Density and mean nearest-neighbour distance of crystals that contain cadmium

For 18 crystals that contain cadmium, density and mean nearest-neighbour distance were computed at the PET-OMat-S level with UPET, as listed below. Mean atomic mass comes from the formula, not from the calculations.

```
crystal              structure  density (g/cm³)  mean atomic mass (u)  mean nearest-neighbour distance (Å)
Na2CdPb                  F-43m              5.7                  91.4                                3.255
Li2CdPb                  F-43m              6.4                  83.4                                3.034
CdAg                 CsCl type              9.4                 110.1                                2.938
CaCdPd2                Heusler              7.8                  91.3                                2.937
CdPb2SeS2                P-3m1              7.2                 111.7                                2.915
CsCdCl3       cubic perovskite              3.9                  70.3                                2.886
K3Cd2Cl7                I4/mmm              2.7                  49.2                                2.780
ZrInCdNi2                 Cmmm              8.3                  87.2                                2.638
In2CdSnAs2P2              Fmm2              5.0                  84.1                                2.599
MgCd5S6                   P3m1              4.2                  64.9                                2.543
Mg2ZnCd3S6                P2/m              4.5                  53.6                                2.529
Li2ZnCdP2                  R3m              4.0                  42.3                                2.521
Mg3Cd3SeS5                  Cm              3.6                  54.1                                2.506
Al2CdS4                 spinel              3.5                  42.1                                2.458
AlGaCdTe2S2                 C2              4.4                  75.5                                2.445
ZnCdHgS3                    Cm              5.4                  79.1                                2.435
Cd2GeSnO6                   R3              7.2                  51.2                                2.015
Mg3Zn2CdO6                  Cm              4.4                  34.3                                2.007
```

Crystals with a higher mean atomic mass mostly have a higher density as well. The trend breaks for AlGaCdTe2S2 and Cd2GeSnO6. Although the mean atomic mass of AlGaCdTe2S2 is higher, at 75.5 u against 51.2 u, its density of 4.4 g/cm³ is lower than the 7.2 g/cm³ of Cd2GeSnO6.

The heavier atoms of AlGaCdTe2S2 do not make it denser than Cd2GeSnO6. Each atom in AlGaCdTe2S2 occupies 28.48 Å³, against 11.89 Å³ in Cd2GeSnO6, and density is mean atomic mass over volume per atom. The same holds for Mg3Cd3SeS5 and Mg3Zn2CdO6. With 54.1 u, Mg3Cd3SeS5 has a higher mean atomic mass than Mg3Zn2CdO6 at 34.3 u, but its density of 3.6 g/cm³ is lower than the value of 4.4 g/cm³ found for Mg3Zn2CdO6. Density is mean atomic mass divided by volume per atom. For Mg3Cd3SeS5 the atoms are heavier than for Mg3Zn2CdO6, but the volume per atom is 25.21 Å³ against 13.00 Å³. The larger volume is why Mg3Cd3SeS5 ends up less dense. The density ranges from 2.7 g/cm³ for K3Cd2Cl7 to 9.4 g/cm³ for CdAg.